What follows is a table of 6 crystals that contain titanium with their minimum optical phonon frequency, density and shear modulus, each value calculated with PET-OMat-S in UPET.

| crystal | structure | min. optical phonon at Γ (cm⁻¹) | density (g/cm³) | shear modulus (GPa) |
|---|---|---|---|---|
| HfTi2N3 | I4/mmm | 152.65 | 8.38 | 147.46 |
| HfTi2N | Cmmm | 146.46 | 8.03 | 80.04 |
| ZrTiWN3 | P3m1 | 106.20 | 9.50 | 104.80 |
| Ti2Al9Ni2Cu2 | P3m1 | 70.65 | 4.12 | 54.20 |
| ZrTiTaN3 | P3m1 | 111.34 | 9.25 | 124.03 |
| TiAlCu | P3m1 | 92.65 | 5.14 | 30.95 |

The density ranges from 4.12 g/cm³ for Ti2Al9Ni2Cu2 up to 9.50 g/cm³ for ZrTiWN3. The shear modulus follows the density fairly well, in the sense that crystals whose density is higher mostly have a higher shear modulus too. ZrTiWN3 and HfTi2N3 go against the trend. With a density of 9.50 g/cm³, ZrTiWN3 lies above HfTi2N3 at 8.38 g/cm³, while its shear modulus is lower, at 104.80 GPa against 147.46 GPa.